Here, 13 crystals that contain caesium are listed with their effective hole mass, Debye temperature and elastic constant C12. Each value was computed with PBEsol in Quantum ESPRESSO.

```
crystal                     hole mass (mₑ)  elastic Debye temperature (K)  C12 (GPa)
Cs3RbI4 (Im-3m)                        1.0                          122.3        6.6
Cs2BrCl (Heusler)                      1.2                          145.1        8.6
CsLiTe (P4/nmm)                        0.7                          152.8        8.2
CsF (rock salt)                        1.8                          166.9       14.2
Cs3RbCl4 (Im-3m)                       1.2                          171.7        8.9
CsCaBr3 (cubic perovskite)             1.3                          177.7        8.5
CsClO3 (R3m)                           2.9                          185.9       12.3
Cs2RbInF6 (Fm-3m)                      1.8                          186.7       14.1
CsLiSe (P4/nmm)                        0.9                          188.3       10.1
CsBrO3 (R3m)                           1.9                          188.8       12.4
CsRbBr2O6 (R3m)                        1.8                          201.2       13.4
CsSrH3 (cubic perovskite)              0.8                          251.0        7.3
CsCaH3 (cubic perovskite)              0.8                          318.1       10.7
```

Among these crystals, the elastic constant C12 is highest for CsF, with 14.2 GPa. It is lowest for Cs3RbI4, with 6.6 GPa. The effective hole mass and the elastic constant C12 seem to rise together. There may be exceptions to this. Comparing CsCaBr3 and CsCaH3 shows an exception. The effective hole mass is larger for CsCaBr3 (1.3 mₑ) than for CsCaH3 (0.8 mₑ). The elastic constant C12, however, is lower for CsCaBr3 (8.5 GPa) than for CsCaH3 (10.7 GPa). The mean elastic constant C12 differs between two groups. It is 12.7 GPa for the 3 crystals that contain oxygen. It is 9.7 GPa for the others.